The elastic constant C33, formation energy and transverse speed of sound of 11 crystals of space group P-6m2 appear in the table that follows. They come from calculations with MACE-MPA-0, carried out in MACE.

| crystal | C33 (GPa) | formation energy (eV/atom) | transverse speed of sound (km/s) |
|---|---|---|---|
| CdAu2Ru2Ge | 275 | 0.2711 | 1.57 |
| LiZn7 | 78 | -0.0445 | 1.64 |
| LuY3Zr4Hf8 | 128 | 0.0813 | 2.02 |
| Fe2SbSe | 128 | 0.0291 | 2.22 |
| NiAgIr6 | 432 | 0.2806 | 2.29 |
| AlCo2Ag | 231 | 0.0751 | 2.55 |
| HfTaNi6 | 326 | -0.4422 | 2.74 |
| HfVNi6 | 326 | -0.3427 | 2.85 |
| ZrCrN2 | 617 | -0.7155 | 3.55 |
| TaNb4C2N3 | 637 | -0.6887 | 3.68 |
| TiNbAlC | 258 | -0.6644 | 4.20 |

Of all the crystals listed, NiAgIr6 has the highest formation energy (0.2806 eV/atom) and ZrCrN2 the lowest (-0.7155 eV/atom). As a general tendency, where the formation energy is higher, the transverse speed of sound is lower.

Compare NiAgIr6 with LiZn7. The formation energy of NiAgIr6 is higher (0.2806 eV/atom against -0.0445 eV/atom), while its transverse speed of sound is higher (2.29 km/s against 1.64 km/s). A further case runs against the trend. For TiNbAlC the formation energy is -0.6644 eV/atom and for ZrCrN2 it is -0.7155 eV/atom, so TiNbAlC has the higher formation energy. Even so, the transverse speed of sound of TiNbAlC, 4.20 km/s, is higher than the 3.55 km/s of ZrCrN2.